**Crystals of three elements: minimum direct gaps**

This entry covers 10 crystals of three elements. Their minimum direct gaps were calculated with DD-RSH-CAM+SOC, using the unnamed plane-wave code. All calculations start from structures that had been relaxed with r2SCAN. The mean atomic mass is given for reference. It follows from the formula alone.

```
crystal   structure  mean atomic mass (u)  minimum direct gap (eV)
Lu2Si2O7       C2/m                    47                    8.699
HfGeO4       I4_1/a                    53                    7.778
Si3SnO8        Immm                    28                    7.664
YTaO4          P2/c                    56                    7.490
LaTaO4         P2/c                    64                    7.128
ScTaO4         P2/c                    48                    7.115
TaInO4         P2/c                    60                    6.780
LuVO4      I4_1/amd                    48                    6.084
Hf3SnO8        Immm                    65                    5.874
Ge3SnO8        Immm                    39                    4.844
```

The minimum direct gap ranges from 4.844 eV for Ge3SnO8 to 8.699 eV for Lu2Si2O7. Knowing the mean atomic mass of a crystal in this table says little about its minimum direct gap. ScTaO4 7.115 eV, YTaO4 7.490 eV, LaTaO4 7.128 eV: one element is replaced by the one below it in the same group. The minimum direct gap follows no single direction.